**Density and volume per atom of crystals that contain titanium**

Below are 7 crystals that contain titanium with their density and volume per atom. The values come from BLYP calculations run in GPAW. The mean atomic mass is not a calculated result. It follows from the chemical formula.

```
crystal,density (g/cm³),volume per atom (Å³),mean atomic mass (u)
TiTe (rock salt),6.073,24.0,88
TiSe (CsCl type),6.018,17.5,63
TiPd (P4/mmm),7.864,16.3,77
TiC (WC type),4.447,11.2,30
TiO2 (P4_2/mnm),4.048,10.9,27
TiC (rock salt),4.730,10.5,30
TiO (WC type),5.235,10.1,32
```

Where the mean atomic mass is higher, the volume per atom is mostly larger too. TiO and TiO2 go against this. Although TiO has the higher mean atomic mass of the two (32 u and 27 u), its volume per atom of 10.1 Å³ is smaller than the 10.9 Å³ of TiO2.